I calculated the lattice parameters a of 6 crystals of space group I-42d that contain phosphorus with PBE+U, using VASP, and the values are collected below. Only the mean atomic mass is not a calculated quantity here, since it follows from the formula.

```
crystal	a (Å)	mean atomic mass (u)
NiP2F12	7.16	23.24
FeP2F12	7.38	23.05
ZnGeP2	5.50	49.99
CdGeP2	5.81	61.75
MgGeP2	5.80	39.72
MnP2F12	7.44	22.99
```

Broadly, the mean atomic mass falls as the lattice parameter a rises across the table, though not in every case. This does not hold for CdGeP2 and ZnGeP2. With 5.81 Å against 5.50 Å, CdGeP2 has the larger lattice parameter a, yet its mean atomic mass is higher: 61.75 u against 49.99 u. At the top of the range in lattice parameter a is MnP2F12 with 7.44 Å, at the bottom ZnGeP2 with 5.50 Å.